A table of ionisation energy, minimum direct gap and electron affinity for films that contain magnesium

Here we have calculated the ionisation energy, minimum direct gap and electron affinity for 8 films that contain magnesium, using revPBE+D3(BJ) as the method and CP2K as the program, and collected the results in a table. It is important to know that the atomic positions and cell shapes came from an earlier relaxation with PBEsol.

| crystal | crystal structure | film | ionisation energy (eV) | minimum direct gap (eV) | electron affinity (eV) |
|---|---|---|---|---|---|
| CaMgSi(010) | Pnma | 8.8 Å | 3.43 | 0.4 | 3.08 |
| MgZnO2(010) | Pmc2_1 | 16.8 Å | 5.01 | 1.7 | 3.27 |
| MgO(11-20) | wurtzite | 5.0 Å | 5.02 | 2.7 | 2.29 |
| MgHg2SeS2(100) | I-4m2 | 8.4 Å | 5.63 | 1.2 | 4.48 |
| MgSnO3(0001) | R-3 | 9.4 Å | 6.28 | 3.2 | 3.16 |
| MgZnCd2S4(11-20) | P3m1 | 4.0 Å | 6.32 | 3.0 | 3.37 |
| MgSiO3(100) | C2/m | 20.7 Å | 6.42 | 3.3 | 3.18 |
| Mg3H2Cl4(100) | I4/mmm | 10.9 Å | 7.58 | 4.4 | 3.31 |

The ionisation energy and the minimum direct gap generally go up together here: where the ionisation energy is higher, the minimum direct gap is usually larger too. We should not expect the rule to hold for every pair. For MgHg2SeS2(100) and MgZnO2(010), the ionisation energy values are 5.63 eV and 5.01 eV, so MgHg2SeS2(100) has the higher one, but the minimum direct gap values are 1.2 eV and 1.7 eV, and the minimum direct gap of MgHg2SeS2(100) is smaller. Reading down the column, we find that the minimum direct gap is largest for Mg3H2Cl4(100), at 4.4 eV, and smallest for CaMgSi(010), at 0.4 eV.